These are calculated values, not measured ones: outward shift of the neighbours and maximum shift of a host atom for 14 point defects in crystals that contain iron, computed with PET-OMat-S using UPET 0.3.1.

```
crystal    crystal structure                                                      defect  mean outward shift of neighbours (Å)  max. shift of a host atom (Å)
Ga2FeSe4               P-42m                                Se vacancy, cell of 27 atoms                                -0.539                           0.61
FeCoF4                  Cmmm         F vacancy (next to 2 Co and 1 Fe), cell of 23 atoms                                -0.007                           0.07
LiFeAs                P4/nmm                                As vacancy, cell of 23 atoms                                -0.129                           0.14
Fe2Co3Cu3               P4mm        Fe vacancy (next to 4 Co and 8 Cu), cell of 31 atoms                                -0.028                           0.06
Fe7Pt                  Im-3m        Fe vacancy (next to 6 Fe and 2 Pt), cell of 31 atoms                                -0.046                           0.10
Fe2CoNi5                Pmmm                  Ni vacancy (site 4 of 4), cell of 31 atoms                                -0.030                           0.05
Fe3P                     I-4        Fe vacancy (next to 10 Fe and 4 P), cell of 31 atoms                                -0.025                           0.08
Fe2Co3Pt3              P-4m2  Co vacancy (next to 4 Co, 4 Fe and 4 Pt), cell of 31 atoms                                -0.007                           0.05
V2FePd                P4/mmm                                Fe vacancy, cell of 31 atoms                                 0.002                           0.18
GaFe6Bi                P-6m2                  Fe vacancy (site 2 of 2), cell of 23 atoms                                -0.018                           0.32
FeNi3                 I4/mmm                  Ni vacancy (site 2 of 2), cell of 31 atoms                                -0.027                           0.05
FePd                    R-3m                                Pd vacancy, cell of 31 atoms                                -0.044                           0.05
FeSi                   P2_13                                Fe vacancy, cell of 31 atoms                                -0.037                           0.15
ZrHfFe4                P-6m2                                Hf vacancy, cell of 35 atoms                                -0.034                           0.37
```

Split the table into the 4 crystals that contain cobalt and the others: the mean maximum shift of a host atom is 0.06 Å for the first group and 0.20 Å for the second. Sorting by maximum shift of a host atom does not put the outward shift of the neighbours in any recognizable order.